Crystals that contain gallium: densities of states near the Fermi level

We calculated the densities of states near the Fermi level of 12 crystals that contain gallium. The method was r2SCAN+rVV10. The calculations ran in VASP. The crystal structures were relaxed beforehand with PBE. The mean atomic mass is not a result of the calculations. It follows from the formula. Whether all of these crystals can be made is not answered by such calculations. Some of them have only been studied on paper.

```
crystal            DOS within 0.2 eV of the Fermi level (states/eV per atom)  mean atomic mass (u)
Ga2PN (P3m1)                                                            0.07                    46
AlGaAsN (P3m1)                                                          0.07                    46
GaInBi2 (P3m1)                                                          0.07                   151
TaGaSe4 (Cmmm)                                                          0.16                    94
GaInSb2N4 (R3m)                                                         0.16                    61
Ga2Pt3Sn2 (Cm)                                                          0.38                   137
Mn2Al2GaGe (P4mm)                                                       0.39                    51
AlGa (R-3m)                                                             0.40                    48
GaSi (I-4m2)                                                            0.42                    49
LuGaPb (Imma)                                                           0.54                   151
V2GaN (P6_3/mmc)                                                        0.73                    46
Zr6Ga2Ag (P-62m)                                                        0.93                    88
```

In this table the density of states near the Fermi level and the mean atomic mass show no clear relation.